Fluorine vacancies in crystals that contain fluorine: outward shift of the neighbours and maximum shift of a host atom

Below are 9 fluorine vacancies in crystals that contain fluorine. For each one, the table gives outward shift of the neighbours and maximum shift of a host atom. The values come from PBE calculations in Quantum ESPRESSO.

```
crystal  crystal structure                                                                                      defect  mean outward shift of neighbours (Å)  max. shift of a host atom (Å)
CsRbClF               P4mm                                                                 F vacancy, cell of 31 atoms                                  1.17                            1.2
CaCuF4              I4/mcm                                                                 F vacancy, cell of 23 atoms                                  0.16                            0.4
KAuF4               I4/mcm                                                                 F vacancy, cell of 23 atoms                                  0.12                            0.3
Na2LiF3              P-3m1                                         F vacancy (next to 3 Li and 3 Na), cell of 23 atoms                                  0.09                            0.2
MgZnF4                Cmmm  F vacancy (next to 1 Mg and 2 Zn), −2% biaxial strain in the (001) plane, cell of 23 atoms                                 -0.07                            0.1
FeNiF4                Cmmm                                         F vacancy (next to 1 Fe and 2 Ni), cell of 23 atoms                                 -0.05                            0.1
RbF              rock salt                                                                 F vacancy, cell of 31 atoms                                  0.09                            0.1
LiF                 I4/mmm                        F vacancy, +0.5% biaxial strain in the (001) plane, cell of 31 atoms                                  0.04                            0.0
MgF2              P4_2/mnm                                                                 F vacancy, cell of 23 atoms                                  0.01                            0.0
```

The outward shift of the neighbours ranges from -0.07 Å for the F vacancy in MgZnF4 to 1.17 Å for the F vacancy in CsRbClF. Outward shift of the neighbours and maximum shift of a host atom tend to go together. Where the outward shift of the neighbours is larger, the maximum shift of a host atom is usually larger too. The F vacancy in LiF and the F vacancy in MgZnF4 are one exception. The outward shift of the neighbours of the F vacancy in LiF is larger (0.04 Å against -0.07 Å). But its maximum shift of a host atom is smaller (0.0 Å against 0.1 Å).